# Crystals that contain carbon compared by net spin moment per atom and formation energy

Calculations with PBE in VASP gave the net spin moment per atom and formation energy of the 8 crystals that contain carbon in this table.

| crystal | structure | net moment per atom (μB) | formation energy (eV/atom) |
|---|---|---|---|
| TlCo22C6 | Fm-3m | 0.883 | 0.24 |
| VB2C2 | Pbam | 0.000 | −0.07 |
| Mn6GaAuC2 | P4/mmm | 1.443 | −0.11 |
| MnCo4PC2 | I4/mcm | 0.677 | 0.13 |
| Mn21Ge2C6 | Fm-3m | 0.691 | −0.06 |
| V3Ni5C2 | P4/mbm | 0.254 | 0.14 |
| Mn4CrGeC | Cmc2_1 | 0.274 | −0.06 |
| Al3Co4C2 | P4/mmm | 0.106 | −0.01 |

At 1.443 μB, the net spin moment per atom of Mn6GaAuC2 is the largest. At 0.000 μB, that of VB2C2 is the smallest. The formation energy gives no clear guide to the net spin moment per atom here. For the 4 crystals that contain manganese, the mean net spin moment per atom is 0.771 μB. For the rest it is 0.311 μB.